# Calculated distance to the site's neighbours, substitution energy and change in volume per atom of germanium-doped crystals

The distance to the site's neighbours, substitution energy and change in volume per atom of 10 germanium-doped crystals have been calculated with PBEsol, using the unnamed code. The results are collected in the following table.

<table>
<tr><th>crystal</th><th>crystal structure</th><th>defect</th><th>mean distance to neighbours (Å)</th><th>substitution energy (eV)</th><th>change in volume (%)</th></tr>
<tr><td>FeAg2SnS4</td><td>Fmm2</td><td>Ge-doped, cell of 32 atoms</td><td>2.3022</td><td>0.2</td><td>-1.666</td></tr>
<tr><td>Nb3Si</td><td>Pm-3n</td><td>Ge-doped, cell of 32 atoms</td><td>2.8549</td><td>0.3</td><td>0.357</td></tr>
<tr><td>Ga2CuAsSe2</td><td>I-4m2</td><td>Ge-doped, cell of 54 atoms</td><td>2.3801</td><td>0.8</td><td>-0.098</td></tr>
<tr><td>ZnSnAs2</td><td>I-42d</td><td>Ge-doped, cell of 32 atoms</td><td>2.5255</td><td>0.9</td><td>-0.177</td></tr>
<tr><td>AlAs</td><td>NiAs type</td><td>Ge-doped, cell of 48 atoms</td><td>2.6665</td><td>0.9</td><td>0.487</td></tr>
<tr><td>AlAu4</td><td>R-3m</td><td>Ge-doped, cell of 35 atoms</td><td>2.8414</td><td>1.0</td><td>0.424</td></tr>
<tr><td>GaInN2</td><td>Cm</td><td>Ge-doped, cell of 36 atoms</td><td>1.9213</td><td>1.1</td><td>0.565</td></tr>
<tr><td>Ca3Zn2Cu2P4</td><td>P-3m1</td><td>Ge-doped, cell of 33 atoms</td><td>2.3659</td><td>1.3</td><td>1.216</td></tr>
<tr><td>CdCN2</td><td>R-3m</td><td>Ge-doped, cell of 64 atoms</td><td>1.6837</td><td>2.9</td><td>1.528</td></tr>
<tr><td>MnCN2</td><td>R-3m</td><td>Ge-doped, cell of 32 atoms</td><td>1.7759</td><td>4.2</td><td>3.514</td></tr>
</table>

For Ge-doped MnCN2 a change in volume per atom of 3.514 % was obtained, the largest in the set, and for Ge-doped FeAg2SnS4 one of -1.666 %, the smallest. Crystals with a larger change in volume per atom tend to have a higher substitution energy as well.

One exception is given by Ge-doped Nb3Si, whose change in volume per atom (0.357 %) is larger than that of Ge-doped ZnSnAs2 (-0.177 %) while its substitution energy (0.3 eV) is lower than that of Ge-doped ZnSnAs2 (0.9 eV). Among the crystals, 3 contain nitrogen. Their mean change in volume per atom is 1.869 %, against 0.078 % for the remainder. Neutral defects are considered throughout, with energies referred to the pure elements as the source and sink of the exchanged atoms.